**Crystals that contain oxygen, band gaps**

This table lists the band gaps of 10 crystals that contain oxygen, which I calculated with MS2 in GPAW. Before these calculations, the crystal structures were relaxed with PBE. Note on the mean atomic mass: it is derived from the formula, not from the calculations.

```
crystal             band gap (eV)  mean atomic mass (u)
Mn2ZnO4 (Imma)              0.240                  34.2
AlPO4 (P2_1)                5.906                  20.3
In2O3 (R-3c)                1.138                  55.5
Ba2TiPbO6 (Amm2)            0.761                  62.6
Ba2ClOF (Cmme)              3.471                  69.0
LuYO3 (P3m1)                4.375                  62.4
HfO2 (I4_1/amd)             4.656                  70.2
LiInO2 (R-3m)               2.445                  38.4
SrLi2TaNbO7 (I4mm)          1.870                  40.6
ZnO (rock salt)             0.701                  40.7
```

I find the largest band gap for AlPO4 (5.906 eV) and the smallest band gap for Mn2ZnO4 (0.240 eV). In this table I see no clear relation between the band gap and the mean atomic mass.